The table gives the distance to the site's neighbours and change in volume per atom of 10 manganese-doped crystals, all of which I computed at the PBEsol level using GPAW 26.7.0.

| crystal | crystal structure | defect | mean distance to neighbours (Å) | change in volume (%) |
|---|---|---|---|---|
| ScInCu2 | Heusler | Mn-doped, cell of 32 atoms | 2.77 | 0.46 |
| LiFeP | P4/nmm | Mn-doped, cell of 24 atoms | 2.24 | 0.22 |
| SiGe | P3m1 | Mn-doped, cell of 48 atoms | 2.40 | 0.20 |
| SiGe2 | Imm2 | Mn-doped, cell of 30 atoms | 2.40 | 0.13 |
| Si2GeSn | Pmm2 | Mn-doped, cell of 32 atoms | 2.40 | −0.08 |
| Li2GaAu | F-43m | Mn-doped, cell of 32 atoms | 2.68 | −0.49 |
| W2MoSi6 | C222 | Mn-doped, cell of 36 atoms | 2.57 | −0.80 |
| Ge3Sn | P-3m1 | Mn-doped, cell of 32 atoms | 2.45 | −2.00 |
| In2CuS4 | spinel | Mn-doped, cell of 28 atoms | 2.36 | −2.72 |
| GeSn | R-3m | Mn-doped, cell of 28 atoms | 2.52 | −3.88 |

Of all entries, Mn-doped ScInCu2 has the largest distance to the site's neighbours (2.77 Å) and Mn-doped LiFeP the smallest (2.24 Å). I find no clear relation between the distance to the site's neighbours and the change in volume per atom in this set.